**Results for crystals of space group Amm2 that contain oxygen: Poisson's ratio, longitudinal speed of sound, maximum zone-centre phonon frequency without LO shift and shear modulus**

The table lists Poisson's ratio, longitudinal speed of sound, maximum zone-centre phonon frequency without LO shift and shear modulus for 9 crystals of space group Amm2 that contain oxygen, calculated with MACE-MPA-0 in MACE 0.3.16.

| crystal | Poisson's ratio | longitudinal speed of sound (km/s) | max. phonon at Γ, no LO shift (cm⁻¹) | shear modulus (GPa) |
|---|---|---|---|---|
| Zn3CuO4 | 0.38 | 5.4 | 499 | 29.75 |
| SrY4PbO8 | 0.34 | 5.1 | 552 | 36.84 |
| ZnCdSn4O10 | 0.35 | 5.6 | 689 | 44.29 |
| ScNbPb2O6 | 0.29 | 4.5 | 696 | 44.27 |
| ScTaPb2O6 | 0.29 | 4.5 | 710 | 52.05 |
| Ba3LaTaAl3O12 | 0.27 | 6.2 | 735 | 81.93 |
| IrMoO5 | 0.35 | 5.8 | 736 | 49.37 |
| Sr2HfTiO6 | 0.25 | 6.2 | 778 | 78.68 |
| K2TaVO6 | 0.27 | 5.4 | 795 | 48.29 |

- Among these crystals, Zn3CuO4 has the highest Poisson's ratio, 0.38, and Sr2HfTiO6 has the lowest, 0.25.
- There is a general tendency for a higher maximum zone-centre phonon frequency without LO shift to go with a lower Poisson's ratio.
- The tendency does not hold for IrMoO5 and ScNbPb2O6. Although the maximum zone-centre phonon frequency without LO shift of IrMoO5 is higher (736 cm⁻¹ compared with 696 cm⁻¹), its Poisson's ratio of 0.35 is higher than the 0.29 of ScNbPb2O6.
- Separating the table into crystals that contain tantalum and those that do not gives mean Poisson's ratios of 0.28 for the 3 in the first group and 0.33 for the rest.